## Elastic constant C12 and volume per atom of crystals that contain silicon

For 9 crystals that contain silicon, the elastic constant C12 and volume per atom given below were calculated with MACE-MPA-0+D3(BJ), using MACE.

| crystal | C12 (GPa) | volume per atom (Å³) |
|---|---|---|
| ZrHfTiSiO8 (I-4m2) | 82.79 | 11.729 |
| LaTaSi2O8 (I-4m2) | 60.86 | 11.906 |
| Hf2SiSnO8 (I-4m2) | 116.94 | 12.108 |
| LaTaSiGeO8 (I-4m2) | 73.89 | 12.328 |
| SiO2 (P3_121) | 9.84 | 12.646 |
| Zr3Si3N8 (P-6) | 115.20 | 13.130 |
| Hf3Si3N8 (P-6) | 167.01 | 13.135 |
| Ba2SiGeN4 (I-4) | 67.60 | 14.976 |
| SiO2 (R32) | 30.70 | 16.097 |

The highest and lowest values of the elastic constant C12 are those of Hf3Si3N8 (167.01 GPa) and SiO2 (P3_121) (9.84 GPa). No clear relation between the volume per atom and the elastic constant C12 is apparent in the table.